## Crystals of space group P-31m that contain carbon: calculated density, lattice parameter c and electron–phonon coupling constant

Covered here: 7 crystals of space group P-31m that contain carbon, each with its density, lattice parameter c and electron–phonon coupling constant as calculated by r2SCAN in the unnamed plane-wave code.

| crystal | density (g/cm³) | c (Å) | electron–phonon coupling λ |
|---|---|---|---|
| Ta2C | 15.01 | 4.91 | 0.364 |
| V6CN2 | 6.08 | 4.51 | 0.404 |
| W2C | 16.86 | 4.75 | 1.155 |
| Mo2C | 9.07 | 4.75 | 1.024 |
| Nb2C | 7.80 | 4.95 | 0.336 |
| Ta6CN2 | 15.45 | 4.92 | 0.370 |
| Nb6CN2 | 8.07 | 4.98 | 0.346 |

At 1.155, the electron–phonon coupling constant of W2C is the largest listed. Nb2C sits at the other end with 0.336. Crystals with a larger electron–phonon coupling constant mostly have a smaller lattice parameter c, though there are exceptions. W2C and V6CN2 run against this tendency: W2C has the larger electron–phonon coupling constant of the two (1.155 against 0.404), yet its lattice parameter c is larger (4.75 Å against 4.51 Å). Mean electron–phonon coupling constant: 0.373 for the 3 crystals that contain nitrogen, 0.720 for the others. For V6CN2 0.404, Nb6CN2 0.346, Ta6CN2 0.370, where one element moves down its group, the electron–phonon coupling constant does not move consistently one way.